Density and mean nearest-neighbour distance of crystals that contain antimony

For 10 crystals that contain antimony we computed the density and mean nearest-neighbour distance with PET-OMat-S in UPET, and the results are collected in the table. The mean atomic mass is included for reference and is simply worked out from the formula of each crystal.

```
crystal       structure  density (g/cm³)  mean nearest-neighbour distance (Å)  mean atomic mass (u)
CeAuSb2          P4/nmm            9.602                               3.0556                 145.2
TiIrSb     half-Heusler           10.223                               2.6724                 120.6
LuYNi2Sb2         P-4m2            8.271                               2.7247                 104.1
GaInSbAs         Pmc2_1            5.303                               2.6244                  95.3
CdSnSbN            P3m1            5.938                               2.3394                  91.7
KCdSb            P6_3mc            3.721                               3.0823                  91.1
InCoCuSb         Pmn2_1            8.234                               2.5581                  89.8
Al2Ga3Sb5           R3m            4.809                               2.6926                  87.2
Ca6SbAsN2         Fm-3m            3.445                               2.6108                  46.5
Sr2AlSbO6         Fm-3m            5.744                               2.1089                  42.0
```

TiIrSb has the highest density in the table, at 10.223 g/cm³, and Ca6SbAsN2 has the lowest density, at 3.445 g/cm³. There is a tendency in the table: a higher density mostly comes with a higher mean atomic mass. An example that breaks the trend is InCoCuSb, which has a higher density than GaInSbAs (8.234 g/cm³ and 5.303 g/cm³) but a mean atomic mass that is lower (89.8 u and 95.3 u). Although the atoms of GaInSbAs are heavier, GaInSbAs is the less dense of the two because they take up more room: 29.8 Å³ per atom against 18.1 Å³ for InCoCuSb. A further exception is Sr2AlSbO6 compared with KCdSb: Sr2AlSbO6 has the higher density (5.744 g/cm³ against 3.721 g/cm³), yet its mean atomic mass is lower (42.0 u against 91.1 u). It can seem odd that KCdSb is less dense than Sr2AlSbO6 while having heavier atoms. The explanation is the volume per atom, 40.6 Å³ for KCdSb against 12.1 Å³ for Sr2AlSbO6.